Table of formation energies for crystals that contain barium

The values below are calculated, not measured. They give the formation energies of 10 crystals that contain barium, from PBEsol runs in VASP. Unlike the other columns, the mean atomic mass follows directly from the formula. Not every crystal here may be possible to make. Calculations of this kind cannot tell, and some are known only on paper.

\begin{tabular}{lrrr}
\hline
crystal & structure & formation energy (eV/atom) & mean atomic mass (u) \\
\hline
BaSrPb6 & Fm-3m & -0.3968 & 183.52 \\
BaIr2B2 & I4/mmm & -0.4945 & 108.68 \\
BaW2Se6 & C2/m & -0.6104 & 108.76 \\
Ba3Sn2 & P4\_32\_12 & -0.7149 & 129.88 \\
Ba3SrBr2N2 & Pm & -1.3721 & 85.93 \\
Ba6GeSnO2 & Fm-3m & -1.4435 & 104.73 \\
Ba3SrBi2O9 & P-3m1 & -2.0726 & 70.77 \\
BaHfGe2O7 & Imma & -2.3813 & 52.10 \\
Ba2Nb3PbO9 & P4/mmm & -2.6819 & 60.30 \\
Ba2Sr2ZrHf3O12 & P4mm & -3.4565 & 63.43 \\
\hline
\end{tabular}

The formation energy ranges from -3.4565 eV/atom for Ba2Sr2ZrHf3O12 to -0.3968 eV/atom for BaSrPb6. Crystals with a higher mean atomic mass mostly have a higher formation energy as well. There are exceptions. Compare Ba3Sn2 and BaIr2B2: mean atomic mass 129.88 u and 108.68 u, formation energy -0.7149 eV/atom and -0.4945 eV/atom. Here the crystal with the higher mean atomic mass has the lower formation energy, against the trend. Split the table in two. The 5 crystals that contain oxygen have a mean formation energy of -2.4072 eV/atom. The remaining ones average -0.7177 eV/atom.